The densities of states near the Fermi level of crystals that contain oxygen

The following table contains the densities of states near the Fermi level of 14 crystals that contain oxygen. These values were obtained by calculation with PBE, run in GPAW. Relaxation of the crystal structures had been carried out beforehand with r2SCAN. The mean atomic mass given in the table was not a result of the calculations but followed from the chemical formula.

| crystal | structure | mean atomic mass (u) | DOS within 0.2 eV of the Fermi level (states/eV per atom) |
|---|---|---|---|
| IrO2 | rutile | 74.7 | 0.492 |
| Mo2As2O | R-3m | 71.5 | 0.731 |
| ZrNbPb2O6 | Fm-3m | 69.5 | 0.362 |
| CdSnO2 | P4/nmm | 65.8 | 0.197 |
| IrWO5 | I4mm | 65.2 | 0.537 |
| BaSrHfNbO6 | F-43m | 59.2 | 0.221 |
| CsO2 | I4/mmm | 55.0 | 2.168 |
| IrMoO5 | Amm2 | 52.6 | 0.268 |
| WMoO5 | Amm2 | 51.4 | 0.309 |
| Ba2TiNbO6 | P4/mmm | 51.1 | 0.229 |
| VWO5 | I4mm | 45.0 | 0.321 |
| ZrNbGe2O6 | Amm2 | 42.5 | 0.334 |
| ZrNbO4 | P-4m2 | 41.4 | 0.644 |
| KScNb2O6 | Amm2 | 36.6 | 0.327 |

No clear relation between the density of states near the Fermi level and the mean atomic mass was apparent in this table. Of the crystals in the table, CsO2 had the highest density of states near the Fermi level, at 2.168 states/eV per atom, and CdSnO2 the lowest, at 0.197 states/eV per atom.